### Crystals that contain platinum: calculated volume per atom and density

The values in the table below are the volume per atom and density of 9 crystals that contain platinum, calculated with PBEsol+D3(BJ) using VASP 6.6.1. Unlike the other columns, the mean atomic mass was not calculated but simply taken from the formula.

| crystal | volume per atom (Å³) | mean atomic mass (u) | density (g/cm³) |
|---|---|---|---|
| PtSeS (P3m1) | 17.9 | 102 | 9.45 |
| PtS2 (CdI2 type) | 16.1 | 86 | 8.92 |
| Al2Pt (antifluorite) | 16.6 | 83 | 8.29 |
| PdPt (R-3m) | 14.3 | 151 | 17.53 |
| PtTe (R-3m) | 21.3 | 161 | 12.60 |
| TlPt5P (P4/mmm) | 15.4 | 173 | 18.65 |
| PtSe2 (CdI2 type) | 18.7 | 118 | 10.43 |
| FePt (P4/mmm) | 13.1 | 125 | 15.95 |
| AlPt (CsCl type) | 13.9 | 111 | 13.26 |

The density ranges from 8.29 g/cm³ for Al2Pt up to 18.65 g/cm³ for TlPt5P. The mean atomic mass and the density broadly go together here, so that a higher mean atomic mass usually comes with a higher density. An example that does not follow the pattern is PtTe, whose mean atomic mass of 161 u exceeds the 125 u of FePt, while the density of PtTe (12.60 g/cm³) is lower than that of FePt (15.95 g/cm³). Although the atoms of PtTe are heavier than those of FePt, PtTe is less dense. The reason is the volume per atom: 21.3 Å³ for PtTe against 13.1 Å³ for FePt. Density is mean atomic mass over volume per atom, so the extra room more than makes up for the heavier atoms.